The data cover 6 crystals of space group P6/mmm that contain boron. Their elastic constant C11 and lattice parameter a were computed in VASP at the LDA level.

```
crystal  C11 (GPa)   a (Å)
TiB2        699.57  2.9993
AlB2        605.29  2.9800
NbB2        647.41  3.0775
MgTiB4      599.80  3.0103
HfB2        643.95  3.1061
MgB2        455.73  3.0390
```

These data show no clear dependence of the lattice parameter a on the elastic constant C11.